## Table of outward shift of the neighbours, defect formation energy and maximum shift of a host atom for point defects in crystals that contain carbon

The table lists the outward shift of the neighbours, defect formation energy and maximum shift of a host atom of 12 point defects in crystals that contain carbon, calculated with SevenNet-l3i5 in SevenNet.

| crystal | crystal structure | defect | mean outward shift of neighbours (Å) | defect formation energy (eV) | max. shift of a host atom (Å) |
|---|---|---|---|---|---|
| Ge5C | I-4m2 | Ge vacancy (site 2 of 3), cell of 29 atoms | −0.360 | 0.441 | 0.45 |
| Si3GeSnC3 | P3m1 | C vacancy (next to 3 Si and 1 Sn), cell of 31 atoms | −0.069 | 1.322 | 0.32 |
| CaSc2CO2 | I4/mmm | Ca vacancy, cell of 29 atoms | 0.269 | 2.841 | 0.27 |
| Si4SnC5 | R3m | Sn-on-Si antisite (site 1 of 4), cell of 40 atoms | 0.181 | 2.629 | 0.26 |
| Ta3CN2 | Pmm2 | Ta vacancy (site 1 of 4), cell of 23 atoms | 0.213 | 3.593 | 0.24 |
| Ta2NbCN2 | Pm | Ta vacancy (3-fold site), cell of 35 atoms | 0.159 | 4.044 | 0.22 |
| K2PdC2 | P-3m1 | Pd vacancy, cell of 29 atoms | 0.026 | 1.682 | 0.17 |
| TaMoCN | P3m1 | N vacancy, cell of 35 atoms | 0.041 | 1.531 | 0.16 |
| Si3C2 | R-3m | C vacancy (site 2 of 2), cell of 39 atoms | −0.117 | 2.207 | 0.13 |
| Hf4WC5 | R-3m | Hf vacancy (site 2 of 2), cell of 29 atoms | 0.100 | 7.919 | 0.12 |
| Hf4C3N | Pm-3m | N vacancy, cell of 31 atoms | 0.049 | 3.978 | 0.05 |
| Nb3WC4 | Pm-3m | Nb-on-W antisite, cell of 32 atoms | 0.037 | −1.677 | 0.04 |

The highest defect formation energy in the table is found for the Hf vacancy in Hf4WC5 (7.919 eV), the lowest for the Nb-on-W antisite in Nb3WC4 (−1.677 eV). In general, a larger outward shift of the neighbours goes with a higher defect formation energy in this table, although the relation does not hold for every pair. One deviation is found for the Ca vacancy in CaSc2CO2 and the Hf vacancy in Hf4WC5. The outward shift of the neighbours is 0.269 Å for the Ca vacancy in CaSc2CO2 and 0.100 Å for the Hf vacancy in Hf4WC5, while the defect formation energy is 2.841 eV and 7.919 eV, so the defect formation energy of the Ca vacancy in CaSc2CO2 is lower despite its larger outward shift of the neighbours. Another exception is given by the Sn-on-Si antisite in Si4SnC5 and the N vacancy in Hf4C3N. Although the outward shift of the neighbours of the Sn-on-Si antisite in Si4SnC5 is larger than that of the N vacancy in Hf4C3N (0.181 Å against 0.049 Å), the defect formation energy of the Sn-on-Si antisite in Si4SnC5 is lower (2.629 eV against 3.978 eV).